Crystals of space group Cmcm and their computed minimum optical phonon frequency and volume per atom

We calculated minimum optical phonon frequency and volume per atom for 8 crystals of space group Cmcm. The method was r2SCAN, and the program was the unnamed code.

\begin{tabular}{lrr}
\hline
crystal & min. optical phonon at Γ (cm⁻¹) & volume per atom (Å³) \\
\hline
TaB & 167.48 & 11.228 \\
VSi2 & 162.67 & 12.894 \\
LiH2ClO & 95.22 & 11.063 \\
Hf3N2O3 & 87.64 & 13.949 \\
Na2WO4 & 29.80 & 14.984 \\
InBr & 19.13 & 32.537 \\
TlPbI3 & 12.11 & 42.247 \\
K2CrO4 & -32.77 & 17.741 \\
\hline
\end{tabular}

The minimum optical phonon frequency and the volume per atom tend to move in opposite directions. One exception involves TaB and LiH2ClO. Of the two, TaB has the higher minimum optical phonon frequency, 167.48 cm⁻¹ to 95.22 cm⁻¹. Its volume per atom, at 11.228 Å³, is larger than the 11.063 Å³ of LiH2ClO. TlPbI3 has the largest volume per atom in the table, at 42.247 Å³. LiH2ClO has the smallest, at 11.063 Å³. Some entries in the phonon table are negative. These are imaginary frequencies, listed with a minus sign. They show that the structure is unstable as given.